Each of the 18 crystals of space group R-3m in the table has its formation energy, volume per atom and density listed, as calculated with PBEsol in VASP 6.6.1.

```
crystal,formation energy (eV/atom),volume per atom (Å³),density (g/cm³)
AgW3,0.4616,15.833,17.3
Hf2W3N5,-0.7582,10.544,15.4
HfTaSi2,-0.3562,17.531,9.8
ZnCu6,-0.0134,11.648,9.1
TiNbN2,-1.5982,9.901,7.1
Nb2CoNiSi2,-0.1897,15.015,6.6
Fe3Co2O5,-0.7769,9.355,6.5
Al2Cu3,-0.0200,13.073,6.2
PdRuSi4,-0.3539,15.263,5.8
Ba2Al2HgO6,-2.1837,16.532,5.7
Ge5TeSe2S2,-0.2051,21.273,5.6
Co3RuSi8,-0.5190,13.047,5.3
Ba2SrNb2O8,-2.9813,16.593,5.2
Ga2SbCl,-0.1762,24.039,5.1
LiCu,0.0227,12.261,4.8
Li4AlCu2Ag,-0.0382,13.501,4.5
LiAg3H4F8,-1.5362,12.362,4.1
Cs4HfGeCl12,-1.7934,30.089,3.7
```

The formation energy ranges from -2.9813 eV/atom for Ba2SrNb2O8 up to 0.4616 eV/atom for AgW3. The densities do not follow the formation energies in any recognisable pattern. The 3 crystals that contain oxygen have a mean formation energy of -1.9806 eV/atom. The others average -0.4716 eV/atom. Not all of the crystals listed here are necessarily possible to make, and calculations of this kind cannot tell. Some exist only on paper.